Computed defect formation energy and gap between filled and empty levels for point defects in crystals that contain germanium

The following table summarizes the defect formation energy and gap between filled and empty levels of 14 point defects in crystals that contain germanium, as calculated with Quantum ESPRESSO at the PBE level.

```
crystal,crystal structure,defect,defect formation energy (eV),gap between filled and empty levels (eV)
SiGeO4,C222_1,"O vacancy (site 2 of 2), cell of 23 atoms",3.86,4.406
Si3GeO8,P2/m,"Ge-on-Si antisite (site 2 of 2), cell of 72 atoms",3.16,3.539
GeSe2,I-42d,"Ge-on-Se antisite, cell of 24 atoms",2.04,1.059
SiGe5N8,F-43m,"O interstitial, cell of 29 atoms",1.39,1.017
PbGeO3,R3c,"Pb vacancy, cell of 29 atoms",3.47,0.433
GeBiSbTe4,–,"Te vacancy (next to 3 Bi), sheet, cell of 27 atoms",1.32,0.428
GeSn3O8,P2/m,"O vacancy (site 1 of 4), cell of 23 atoms",3.74,0.279
Hf3GeO8,P-43m,"H interstitial, cell of 25 atoms",3.69,0.000
Si2GeSnO8,Cmmm,"Si vacancy, cell of 23 atoms",12.81,0.000
Ge7Sn,I-42m,"Sn vacancy, cell of 31 atoms",2.29,0.000
Si3Ge3N8,Imm2,"N interstitial, cell of 29 atoms",4.62,0.000
SiGe6Sn3,R3m,"Sn vacancy (site 3 of 3), cell of 29 atoms",1.79,0.000
Li2Be2GeS,P4mm,"S vacancy, cell of 23 atoms",3.11,0.000
Si7Ge2Sn,R3m,"Si vacancy (site 7 of 7), cell of 29 atoms",2.45,0.000
```

Within this set, the defect formation energy and the gap between filled and empty levels appear to be unrelated. The defect formation energy of the Ge-on-Si antisite in Si3GeO8 and the S vacancy in Li2Be2GeS is almost the same (3.16 eV and 3.11 eV), but their gap between filled and empty levels differs clearly (3.539 eV and 0.000 eV). Neutral defects are assumed throughout, and the pure elements serve as the reservoir with which atoms are exchanged.